**Computed defect formation energy and outward shift of the neighbours of selected point defects in crystals that contain tungsten**

The defect formation energy and outward shift of the neighbours in this table were calculated for 20 point defects in crystals that contain tungsten with MACE-MPA-0. The calculations were run in MACE.

| crystal | crystal structure | defect | defect formation energy (eV) | mean outward shift of neighbours (Å) |
|---|---|---|---|---|
| Cr2WSi6 | C222 | W vacancy, cell of 35 atoms | 2.6 | −0.08 |
| W2MoS6 | – | Mo vacancy, sheet, cell of 35 atoms | 4.3 | −0.07 |
| TiAl6W | C2/m | Al vacancy (next to 8 Al, 3 Ti and 1 W), cell of 23 atoms | 1.9 | −0.05 |
| TaNbWC3 | I4mm | Ta-on-Nb antisite, cell of 30 atoms | −0.2 | −0.02 |
| CuW | P4/mmm | Cu-on-W antisite, −3% biaxial strain in the (001) plane, cell of 32 atoms | −1.0 | −0.02 |
| TaWSi4 | C2/m | W vacancy, cell of 35 atoms | 2.9 | −0.02 |
| TaW2Si6 | C2/m | Si vacancy (next to 5 Si, 3 Ta and 2 W), cell of 26 atoms | 2.0 | −0.02 |
| NbW2Mo2 | I4mm | W vacancy (14-fold site), cell of 24 atoms | 3.1 | −0.01 |
| Ta2W2CN3 | Cmm2 | N vacancy (next to 4 Ta and 2 W), cell of 31 atoms | 2.4 | −0.01 |
| W2MoSi5Ge | Cm | Mo-on-W antisite (next to 3 Ge and 7 Si), cell of 27 atoms | −0.5 | −0.01 |
| TaW | Cmmm | W vacancy, cell of 31 atoms | 3.7 | 0.00 |
| Al10WMo | P312 | W-on-Al antisite (site 2 of 5), cell of 36 atoms | 0.3 | 0.00 |
| WMo3N4 | P-3m1 | Mo-on-W antisite, cell of 32 atoms | −0.2 | 0.00 |
| TiWN | P3m1 | W vacancy, cell of 26 atoms | 1.7 | 0.03 |
| NbW2S6 | – | S-on-W antisite (site 1 of 2), sheet, cell of 27 atoms | 4.4 | 0.03 |
| ZrAl6W | C2/m | Zr-on-Al antisite (next to 8 Al, 2 W and 2 Zr), +1% biaxial strain in the (001) plane, cell of 24 atoms | 0.8 | 0.05 |
| NbCo4W | F-43m | W-on-Co antisite, cell of 24 atoms | 0.8 | 0.05 |
| ZrWSi | P-62m | Zr-on-W antisite, cell of 27 atoms | −0.1 | 0.07 |
| WSiC2 | P6_3mc | Si-on-C antisite (3-fold site), cell of 32 atoms | 2.3 | 0.22 |
| WMoSi2C4 | P3m1 | Si vacancy (site 2 of 2), cell of 31 atoms | 5.5 | 0.24 |

At 5.5 eV, the defect formation energy of the Si vacancy in WMoSi2C4 is the highest listed here. The lowest value, −1.0 eV, is that of the Cu-on-W antisite in CuW. In this table, the defect formation energy and the outward shift of the neighbours show no clear relation to each other.

The defects are neutral, and their energies are given for atoms exchanged with the pure elements.